# Table of formation energy and mean nearest-neighbour distance for crystals of three elements

This table holds calculated formation energy and mean nearest-neighbour distance for 9 crystals of three elements. The method is SevenNet-l3i5, the program SevenNet. The mean atomic mass is not a calculated result but follows from the formula.

| crystal | structure | mean atomic mass (u) | formation energy (eV/atom) | mean nearest-neighbour distance (Å) |
|---|---|---|---|---|
| CuAuSn | I4/mmm | 126 | -0.10 | 2.7102 |
| ZnAlRe2 | P4/mmm | 116 | 0.13 | 2.6707 |
| NiPd5Ge3 | Amm2 | 90 | -0.51 | 2.4793 |
| Rh3Si2Se2 | R-3m | 75 | -0.30 | 2.4369 |
| GaAlP2 | P3m1 | 40 | -0.53 | 2.3794 |
| ZrTiN | Cmmm | 51 | -1.29 | 2.1572 |
| HfV3N4 | Pm-3m | 48 | -1.15 | 2.1304 |
| MgZnO2 | I4_1/amd | 30 | -2.00 | 2.1242 |
| Zr4SiO10 | R-3m | 37 | -2.92 | 2.1001 |

Of all entries, CuAuSn has the largest mean nearest-neighbour distance (2.7102 Å) and Zr4SiO10 the smallest (2.1001 Å). The mean nearest-neighbour distance mostly rises with the formation energy: a higher formation energy tends to mean a larger mean nearest-neighbour distance. Exceptions exist. For ZnAlRe2, the formation energy is 0.13 eV/atom and the mean nearest-neighbour distance 2.6707 Å, for CuAuSn they are -0.10 eV/atom and 2.7102 Å, so the formation energy of ZnAlRe2 is higher while its mean nearest-neighbour distance is smaller.